Table of density of states near the Fermi level and work function for films that contain silver

I used CP2K with PBE to calculate the density of states near the Fermi level and work function of 8 films that contain silver. The table collects the results.

| crystal | crystal structure | film | DOS within 0.2 eV of the Fermi level (states/eV per atom) | work function (eV) |
|---|---|---|---|---|
| Cd2AgAuSb2(11-20) | R3m | 7.1 Å | 0.404 | 4.489 |
| NiCuAgSn(110) | F-43m | 8.9 Å | 0.464 | 4.388 |
| AgPb(110) | CsCl type | 15.5 Å | 0.459 | 4.015 |
| LaAl3Ag(100) | I4mm | 8.7 Å | 0.591 | 3.938 |
| Hf4InAg(100) | C2/m | 17.5 Å | 1.093 | 3.869 |
| Zr2Ag(001) | I4/mmm | 6.1 Å | 1.837 | 3.777 |
| LiInAg2(110) | Heusler | 4.7 Å | 0.598 | 3.721 |
| ScAg2(100) | I4/mmm | 7.1 Å | 0.820 | 3.619 |

Crystals with a higher density of states near the Fermi level mostly have a smaller work function. I note Hf4InAg(100) and LiInAg2(110) as one departure from the rule. The density of states near the Fermi level of Hf4InAg(100) (1.093 states/eV per atom) is higher than that of LiInAg2(110) (0.598 states/eV per atom), and still its work function, 3.869 eV, is larger than 3.721 eV. The density of states near the Fermi level of Zr2Ag(001), 1.837 states/eV per atom, is the highest in the table, and that of Cd2AgAuSb2(11-20), 0.404 states/eV per atom, is the lowest.